### Calculated birefringence, maximum zone-centre phonon frequency without LO shift and minimum optical phonon frequency of crystals that contain oxygen

Calculations with PBEsol, performed in Quantum ESPRESSO 7.5, provide the birefringence, maximum zone-centre phonon frequency without LO shift and minimum optical phonon frequency of the 11 crystals that contain oxygen gathered in the following table.

```
crystal,"birefringence, extraordinary less ordinary index","max. phonon at Γ, no LO shift (cm⁻¹)",min. optical phonon at Γ (cm⁻¹)
CaZrMoO6 (P312),-0.415,743,-57.99
BaSb2O6 (P-31m),-0.155,634,91.85
AlGaO3 (R32),-0.026,699,188.95
B2O3 (P3_121),-0.018,1455,114.17
ZnO2 (Pa-3),0.000,889,126.87
Li2O (antifluorite),0.000,534,442.86
HfSiO4 (F-43m),0.000,1067,47.04
Hf3SnO8 (P-43m),0.000,710,114.91
CaZrO3 (cubic perovskite),0.000,609,-181.40
K3NaS2O8 (P-3m1),0.015,1187,38.12
ZrTiO4 (I4_1md),0.174,787,64.09
```

At one end of the range stands ZrTiO4, with a birefringence of 0.174, and at the other CaZrMoO6, with -0.415. For these crystals, the birefringence and the maximum zone-centre phonon frequency without LO shift appear to vary independently of one another. A negative entry in this table of phonon frequencies should be read as an imaginary frequency. Such a frequency indicates that the structure is not stable in this form.